The table below lists the net spin moment per atom, volume per atom and density of 8 crystals of space group P6_3/mmc, calculated with PBE in VASP 6.6.1. The column with the mean atomic mass is derived from the formula, not from the calculated results.

```
crystal  net moment per atom (μB)  volume per atom (Å³)  density (g/cm³)  mean atomic mass (u)
RbNiI3                      0.400                38.228              4.6                 105.0
Zr2Ti                       0.550                21.950              5.8                  76.8
Ta4MnS8                     0.312                18.570              7.1                  79.6
NbFe2                       0.729                12.991              8.7                  68.2
InCoNi                      0.308                14.117              9.1                  77.5
Co3Ag                       1.306                12.669              9.3                  71.2
PrCdAu                      0.810                24.362             10.2                 150.1
GdHgPb                      2.391                27.516             11.4                 188.3
```

Of all entries, GdHgPb has the largest net spin moment per atom, at 2.391 μB, while InCoNi has the smallest net spin moment per atom, at 0.308 μB. Net spin moment per atom and density follow each other loosely: the crystals with a larger net spin moment per atom are mostly those with a higher density. Exceptions exist, such as Zr2Ti compared with InCoNi. The net spin moment per atom of Zr2Ti (0.550 μB) is larger than that of InCoNi (0.308 μB), but its density (5.8 g/cm³) is lower than 9.1 g/cm³. The densities should be read as slightly low, since PBE usually gives volumes a little larger than measured.